**Crystals with the cubic Laves structure: calculated lattice parameter a, elastic constant C11 and Young's modulus**

Calculated values of lattice parameter a, elastic constant C11 and Young's modulus are given below for 13 crystals with the cubic Laves structure. All were obtained with MACE-MPA-0 in MACE.

```
crystal,a (Å),C11 (GPa),Young's modulus (GPa)
ZrCo2,6.9334,215.37,122
V2W,7.0101,341.03,262
MgRu2,7.2754,209.28,126
HfZn2,7.3330,191.01,150
ThNi2,7.3536,127.03,56
ZrMo2,7.6055,228.24,166
ThRu2,7.6840,193.58,37
YZn2,7.6987,115.67,92
ThPt2,7.8285,208.61,111
LiAg2,7.8692,64.07,56
CaAl2,7.9798,109.56,99
CsZn2,9.0637,21.86,14
NaBi2,9.3551,36.16,20
```

A higher Young's modulus mostly goes with a higher elastic constant C11. An exception is seen for CaAl2 and ThRu2: CaAl2 has the higher Young's modulus of the two (99 GPa against 37 GPa), yet its elastic constant C11 is lower (109.56 GPa against 193.58 GPa). At the ends of the range of the Young's modulus stand V2W (262 GPa) and CsZn2 (14 GPa).